The table below lists the formation energy and mean nearest-neighbour distance of 16 crystals that contain carbon, as calculated with PBEsol in VASP 6.6.1. The column of mean atomic masses was derived from the formulas, not from the calculations.

| crystal | structure | formation energy (eV/atom) | mean nearest-neighbour distance (Å) | mean atomic mass (u) |
|---|---|---|---|---|
| Si7Sn3C2 | P3m1 | 0.7935 | 2.2531 | 48.06 |
| ZrMoC | P31m | -0.4596 | 2.1638 | 66.39 |
| NbSi7C8 | Cm | -0.1022 | 1.8977 | 24.10 |
| TiB12C2 | R-3m | -0.0579 | 1.6674 | 13.44 |
| V3W2C5 | I-4m2 | 0.2811 | 1.9625 | 58.06 |
| ZrSi5Ge4C2 | Pm | 0.0753 | 2.1306 | 45.52 |
| CsC8 | P6/mmm | -0.0925 | 1.6384 | 25.44 |
| Si2GeC3 | Cm | 0.6213 | 1.7342 | 27.47 |
| Ti3Si3C5 | Cm | -0.0884 | 1.9039 | 26.17 |
| Si7C3 | I-4m2 | 0.7413 | 2.0778 | 23.26 |
| Si14GeC | P-4m2 | 0.0759 | 2.2139 | 29.86 |
| MgGa2C2 | P-6m2 | 0.7994 | 2.0199 | 37.55 |
| HfSi3C4 | P-4m2 | -0.0976 | 1.9330 | 38.85 |
| Ta2NbC3 | Cmcm | -0.6673 | 2.2151 | 81.81 |
| Nb3WC4 | Pm-3m | -0.4331 | 2.2098 | 63.83 |
| Hf3Ti2Nb2C7 | Imm2 | -0.8866 | 2.2125 | 64.36 |

As a rule, though not without exceptions, the mean atomic mass is higher for those crystals whose mean nearest-neighbour distance is larger. An exception to this is found in Si14GeC and V3W2C5. The mean nearest-neighbour distance of Si14GeC is larger (2.2139 Å against 1.9625 Å), yet its mean atomic mass is lower, at 29.86 u compared with 58.06 u.